We calculated the mean nearest-neighbour distance and lattice parameter b of 6 crystals of space group Pm that contain arsenic with TPSS, using VASP. The table collects the results.

| crystal | mean nearest-neighbour distance (Å) | b (Å) |
|---|---|---|
| Ga4As3P | 2.425 | 3.9859 |
| Al4As3P | 2.426 | 3.9898 |
| Al2In2SbAs3 | 2.541 | 4.2818 |
| Al2In2BiAs3 | 2.551 | 4.3098 |
| In4As3P | 2.625 | 4.3131 |
| Sb2As2Te5Se | 2.813 | 4.1477 |

Crystals with a larger mean nearest-neighbour distance mostly have a larger lattice parameter b too. Al2In2BiAs3 and Sb2As2Te5Se are one counterexample. The mean nearest-neighbour distance of Sb2As2Te5Se (2.813 Å) is larger than that of Al2In2BiAs3 (2.551 Å), but the lattice parameter b of Sb2As2Te5Se (4.1477 Å) is smaller than that of Al2In2BiAs3 (4.3098 Å).

The lattice parameter b does not change monotonically down the group: Al4As3P 3.9898 Å, Ga4As3P 3.9859 Å, In4As3P 4.3131 Å. The lattice parameter b ranges from 3.9859 Å for Ga4As3P up to 4.3131 Å for In4As3P. Of the crystals here, 3 contain indium. The lattice parameter b averages 4.3016 Å among them and 4.0411 Å among the rest.